This table holds calculated values for 10 films with (110) faces. It gives their density of states near the Fermi level and work function. LDA in VASP was used. The structures come from an earlier relaxation with PBEsol.

\begin{tabular}{lrrrr}
\hline
crystal & crystal structure & film & DOS within 0.2 eV of the Fermi level (states/eV per atom) & work function (eV) \\
\hline
LiAl(110) & Fd-3m & 8.9 Å & 0.308 & 4.23 \\
In5TlTe3(110) & – & 12 Å, Tl at the surface & 0.372 & 4.36 \\
TiN(110) & rock salt & 10.4 Å & 0.456 & 3.52 \\
ZrTiSi2Ge2(110) & F222 & 4.3 Å & 0.544 & 4.50 \\
AlCo(110) & CsCl type & 8.0 Å & 0.715 & 5.10 \\
FeNiB(110) & Fmmm & 7.1 Å & 0.944 & 4.93 \\
Zr2Hf2ZnCd(110) & – & 9 Å, Cd at the surface & 0.951 & 4.46 \\
Al2CoRu(110) & P4/mmm & 8.2 Å & 0.997 & 5.03 \\
FeNi2Pt(110) & Pmmm & 4.2 Å & 1.186 & 5.48 \\
NiCu(110) & P4/mmm & 7.0 Å & 1.672 & 5.21 \\
\hline
\end{tabular}

The largest value of the density of states near the Fermi level is 1.672 states/eV per atom, for NiCu(110). The smallest is 0.308 states/eV per atom, for LiAl(110). The density of states near the Fermi level and the work function tend to rise together. A higher density of states near the Fermi level mostly goes with a larger work function.

One exception is Zr2Hf2ZnCd(110). It has a higher density of states near the Fermi level than AlCo(110) (0.951 states/eV per atom against 0.715 states/eV per atom), but a smaller work function (4.46 eV against 5.10 eV). The 3 crystals that contain nickel have a mean density of states near the Fermi level of 1.267 states/eV per atom. The others have a mean of 0.620 states/eV per atom.